**Crystals that contain tin: minimum optical phonon frequency and density**

The table lists the minimum optical phonon frequency and density of 11 crystals that contain tin. All values were calculated with MACE-MPA-0 in MACE.

```
crystal    structure  min. optical phonon at Γ (cm⁻¹)  density (g/cm³)
NbSnPb2O6      Fm-3m                          -164.48             8.54
MgCdSnO3        Pmm2                            24.35             4.74
LiLaSn2O6     P4/mmm                          -266.77             5.90
La2PtSnO6        R-3                           -70.25             8.03
MgSnPbSe3       P3m1                            46.69             6.17
Sn5Te4        I4/mmm                           -49.47             6.00
Si14GeSn       P-42m                            86.94             2.82
TiSnPbC         Pmm2                            37.82             7.43
Ag3Sn           Pmmn                            53.14             9.43
Sn3CO8          P3m1                          -184.76             2.98
CuAu2Sn      Heusler                            71.13            13.13
```

Of all crystals listed, CuAu2Sn has the highest density (13.13 g/cm³). Si14GeSn has the lowest density (2.82 g/cm³). Density and minimum optical phonon frequency show no clear relation in this table. The density of LiLaSn2O6 (5.90 g/cm³) is close to that of Sn5Te4 (6.00 g/cm³). The minimum optical phonon frequency, however, is -266.77 cm⁻¹ for LiLaSn2O6 and -49.47 cm⁻¹ for Sn5Te4. Some phonon frequencies in the table may be negative. These are imaginary frequencies. Their presence means the structure cannot be stable in the form shown.